Density and volume per atom of crystals that contain caesium

Calculated values (PET-MAD-S 1.6+D3(BJ), UPET) of the density and volume per atom for 16 crystals that contain caesium follow. The formula alone determines the mean atomic mass given in the table.

```
crystal	density (g/cm³)	mean atomic mass (u)	volume per atom (Å³)
Cs2CaH2Cl2 (P4/mmm)	2.76	54.1	32.5
CsNa2CuS2 (P4mm)	3.10	51.1	27.4
CsK3F4 (Pm-3m)	3.22	40.8	21.0
Cs2GeCl6 (Fm-3m)	3.46	61.2	29.4
CsSnCl3 (cubic perovskite)	3.50	71.6	33.9
Cs2PdCl6 (Fm-3m)	3.70	65.0	29.2
Cs2SnPbCl6 (P4/mmm)	3.82	80.4	35.0
CsRb2ScF6 (I4/m)	3.84	46.3	20.0
CsSnBr3 (cubic perovskite)	4.21	98.3	38.8
Cs2NiF6 (Fm-3m)	4.25	48.7	19.0
CsBr (CsCl type)	4.51	106.4	39.2
CsYF4 (R-3m)	4.54	49.6	18.2
Cs2GeF6 (P-3m1)	4.74	50.3	17.6
Cs2HgSe2 (Pbam)	5.15	124.9	40.2
CsScTl2F6 (I4/m)	5.87	70.1	19.8
Cs4Au6S5 (P31m)	6.55	124.9	31.6
```

Mean atomic mass and volume per atom tend to rise together in this table. An exception: Cs2GeF6, with mean atomic mass 50.3 u, has a volume per atom of 17.6 Å³, while CsK3F4, with mean atomic mass 40.8 u, has 21.0 Å³. So Cs2GeF6 has the higher mean atomic mass, but its volume per atom is smaller. Of all entries, Cs2HgSe2 has the largest volume per atom, at 40.2 Å³, and Cs2GeF6 the smallest, at 17.6 Å³.